I have now computed formation energy and density for 21 crystals of space group Cmmm with PBEsol, running VASP 6.6.1, and the results are collected in the following table. Unlike the other columns, the mean atomic mass needs no calculation beyond the formula.

```
crystal     mean atomic mass (u)  formation energy (eV/atom)  density (g/cm³)
TiSO4                      23.99                      −1.651             3.97
Ca3MgO4                    26.07                      −2.932             3.43
WSO6                       38.99                      −1.314             5.42
NbMo3O8                    42.40                      −2.196             6.36
Sc4TeSeO4                  45.04                      −2.902             4.92
KLiTa2O6                   50.39                      −2.700             6.78
Zr3NbN4                    52.83                      −1.782             7.66
MgTa2O6                    53.58                      −2.906             7.75
NbAl6W                     54.83                      −0.266             5.98
MnFe2Ni9                   57.91                      −0.087             9.00
ZrHfS4                     66.33                      −1.478             4.93
Tl6SiGeF14                 72.41                      −2.288             7.23
Na3BiSe4                   74.23                      −0.600             4.92
Y2MgCdNi                   74.64                      −0.348             5.50
TiNbSe4                    76.11                      −0.834             5.66
W2Se3O3                    81.57                      −0.978             6.67
Zr3HfSe8                   90.33                      −1.025             6.55
Zn6Te5Se                   92.44                      −0.187             6.97
CdSn2Pb3S6                 96.98                      −0.502             6.67
HfTaMo4                   123.87                      −0.148            12.55
CaAg2Pt3                  140.18                      −0.314            12.43
```

Among these results, Ca3MgO4 has the lowest formation energy (−2.932 eV/atom) and MnFe2Ni9 the highest formation energy (−0.087 eV/atom). On the whole, a higher formation energy is mostly found in the crystals whose mean atomic mass is higher. The trend fails for Zr3HfSe8 and NbAl6W. Zr3HfSe8 leads in mean atomic mass, 90.33 u to 54.83 u, and yet its formation energy of −1.025 eV/atom is lower than the −0.266 eV/atom of NbAl6W. The 8 crystals that contain oxygen have a mean formation energy of −2.197 eV/atom, while the others average −0.758 eV/atom.